Each row of the table is one of 11 crystals that contain sodium, and the columns give the static permittivity, elastic constant C11 and elastic constant C12. These numbers were not measured but calculated, with r2SCAN in the unnamed code.

```
crystal       structure  static relative permittivity  C11 (GPa)  C12 (GPa)
NaMgAs           P4/nmm                            16       84.5        4.9
NaLiTe           P4/nmm                            10       54.1        5.3
RbNaSe     half-Heusler                             8       32.7       11.6
Na3NbSe4          I-43m                            14       40.3       13.3
Na3CuI4           P-43m                             5       18.7       14.4
Na3CuBr4          P-43m                             4       22.7       18.9
K2Na3Cl5         I4/mmm                             8       37.2       20.2
NaTaO3              R3c                            91      273.1       75.9
NaNbO3              R3c                            39      219.7       78.7
NaNbO3              R-3                            14      214.2      104.3
NaLiNb2O6            R3                            34      218.5      111.6
```

As a rule, crystals with a higher elastic constant C11 also have a higher static permittivity, though the rule does not hold in every case. NaLiTe does not follow this pattern. Its elastic constant C11 of 54.1 GPa is higher than the 40.3 GPa of Na3NbSe4, yet its static permittivity, 10, is lower than that of Na3NbSe4 (14). Among these crystals, the static permittivity is highest for NaTaO3, where it reaches 91. It is lowest for Na3CuBr4, at 4.